Calculated work function and density of states near the Fermi level of films with (100) faces

The work function and density of states near the Fermi level in this table belong to 21 films with (100) faces and result from calculations with r2SCAN in VASP. A separate LDA relaxation fixed the crystal structures before this step.

| crystal | crystal structure | film | work function (eV) | DOS within 0.2 eV of the Fermi level (states/eV per atom) |
|---|---|---|---|---|
| LaPd2Sb2(100) | P4/nmm | 4.6 Å | 4.293 | 0.48 |
| VO2(100) | P4_2/mnm | 6.8 Å | 5.597 | 0.81 |
| Al8Co3(100) | C2/m | 8.1 Å | 3.950 | 0.40 |
| NaAlSi(100) | P4/nmm | 10.2 Å | 3.645 | 0.13 |
| Nb2W3Mo2(100) | C2/m | 14.8 Å | 3.838 | 0.63 |
| Pd4S(100) | P-42_1c | 7.6 Å | 4.858 | 0.55 |
| MnP(100) | – | 8 Å, P at the surface | 4.973 | 0.92 |
| Ta5VC6(100) | C2/m | 13.2 Å | 3.483 | 0.29 |
| Fe2Ni3(100) | C2/m | 3.5 Å | 4.604 | 0.71 |
| TiTaAl4(100) | P2/m | 12.1 Å | 4.154 | 0.41 |
| LuNi2B2C(100) | I4/mmm | 6.8 Å | 4.304 | 0.44 |
| NbMoAs2(100) | Imm2 | 8.3 Å | 4.363 | 0.79 |
| HfTi5N6(100) | C2/m | 9.0 Å | 3.044 | 0.33 |
| Sc2Ni2Sn(100) | P4/mbm | 7.0 Å | 3.481 | 0.66 |
| ZrHf3N4(100) | Imm2 | 7.8 Å | 4.113 | 0.53 |
| Al2GaAsN2(100) | I-4m2 | 6.8 Å | 3.499 | 0.09 |
| Co4Ru3(100) | C2/m | 8.2 Å | 4.833 | 1.57 |
| InPd2As(100) | Pmn2_1 | 7.1 Å | 4.610 | 0.43 |
| W3Mo2(100) | C2/m | 19.2 Å | 4.360 | 0.61 |
| LaNiBN(100) | P4/nmm | 5.6 Å | 2.835 | 0.49 |
| PdPt(100) | P4/nmm | 6.9 Å | 4.827 | 1.75 |

Of all entries, VO2(100) shows the largest work function (5.597 eV) and LaNiBN(100) the smallest (2.835 eV). You can see a tendency for the work function to be larger where the density of states near the Fermi level is higher.

The tendency breaks for Sc2Ni2Sn(100) and InPd2As(100). With 0.66 states/eV per atom against 0.43 states/eV per atom, the density of states near the Fermi level of Sc2Ni2Sn(100) is higher, yet its work function (3.481 eV) is smaller than that of InPd2As(100) (4.610 eV). Compare Nb2W3Mo2(100) and LuNi2B2C(100) as well. Of the two, Nb2W3Mo2(100) shows the higher density of states near the Fermi level, 0.63 states/eV per atom against 0.44 states/eV per atom, and still its work function of 3.838 eV is smaller than the 4.304 eV of LuNi2B2C(100).